The values in the table are computed ones: the density and mean nearest-neighbour distance of 11 crystals of space group Cmcm that contain silver, from PBEsol runs in the unnamed code. The mean atomic mass is included for reference and is simply worked out from the formula of each crystal.

| crystal | density (g/cm³) | mean nearest-neighbour distance (Å) | mean atomic mass (u) |
|---|---|---|---|
| MgZnAg | 6.28 | 2.5949 | 66 |
| InAg2 | 10.00 | 2.9023 | 110 |
| CsAg2I3 | 5.24 | 2.9778 | 122 |
| CrAg2O4 | 5.85 | 1.8240 | 47 |
| KAg2I3 | 4.88 | 2.9504 | 106 |
| AgBi2 | 10.50 | 3.0375 | 175 |
| Ag2Au | 13.61 | 2.8588 | 138 |
| Cs2InAgBr3Cl3 | 4.54 | 2.8180 | 83 |
| RbAg2I3 | 5.08 | 2.9650 | 114 |
| ZrAg | 8.60 | 2.8534 | 100 |
| AlAg2 | 8.36 | 2.7553 | 81 |

Among these crystals, CrAg2O4 has the smallest mean nearest-neighbour distance, 1.8240 Å, while AgBi2 has the largest mean nearest-neighbour distance, 3.0375 Å. There is a tendency in the table: a higher mean atomic mass mostly comes with a larger mean nearest-neighbour distance. The tendency does not hold for Ag2Au and KAg2I3. The mean atomic mass of Ag2Au is higher, 138 u compared with 106 u, but its mean nearest-neighbour distance, 2.8588 Å, is smaller than that of KAg2I3, 2.9504 Å. The series KAg2I3 2.9504 Å, RbAg2I3 2.9650 Å, CsAg2I3 2.9778 Å replaces one element by the one below it in its group, and the mean nearest-neighbour distance goes up every time.